Outward shift of the neighbours and maximum shift of a host atom of point defects in crystals that contain silicon

The values in the table are computed ones: the outward shift of the neighbours and maximum shift of a host atom of 13 point defects in crystals that contain silicon, from Tersoff runs in LAMMPS.

| crystal | crystal structure | defect | mean outward shift of neighbours (Å) | max. shift of a host atom (Å) |
|---|---|---|---|---|
| Si15Ge | Amm2 | Si vacancy (site 6 of 8), cell of 31 atoms | 0.209 | 0.209 |
| SiO2 | C2/c | O vacancy (site 3 of 5), cell of 23 atoms | 0.205 | 0.208 |
| SiGe2 | C2/m | Ge vacancy (next to 2 Ge and 2 Si), +0.5% biaxial strain in the (001) plane, cell of 35 atoms | 0.178 | 0.218 |
| Si5Ge | Pm | Ge vacancy (site 2 of 2), cell of 23 atoms | 0.154 | 0.197 |
| SiGe3 | P3m1 | Si vacancy, cell of 35 atoms | 0.146 | 0.159 |
| SiGe11 | Cm | Ge vacancy (site 5 of 11), cell of 23 atoms | 0.127 | 0.169 |
| SiGe13 | R3m | Ge vacancy (site 10 of 13), cell of 41 atoms | 0.122 | 0.130 |
| Si3Ge5 | P3m1 | Ge-on-Si antisite (site 2 of 3), cell of 32 atoms | 0.031 | 0.035 |
| Si4Ge3 | Cm | Si-on-Ge antisite (site 1 of 6), cell of 28 atoms | −0.033 | 0.035 |
| Si4Ge | R-3m | Si-on-Ge antisite, cell of 30 atoms | −0.034 | 0.035 |
| Si2Ge | C2/m | Si-on-Ge antisite, cell of 36 atoms | −0.034 | 0.036 |
| SiGe | Pmma | Ge vacancy, cell of 31 atoms | −0.113 | 0.559 |
| Si9Ge | I-4m2 | Ge vacancy, cell of 49 atoms | −0.467 | 0.577 |

We looked for a trend between the outward shift of the neighbours and the maximum shift of a host atom here and found none worth stating.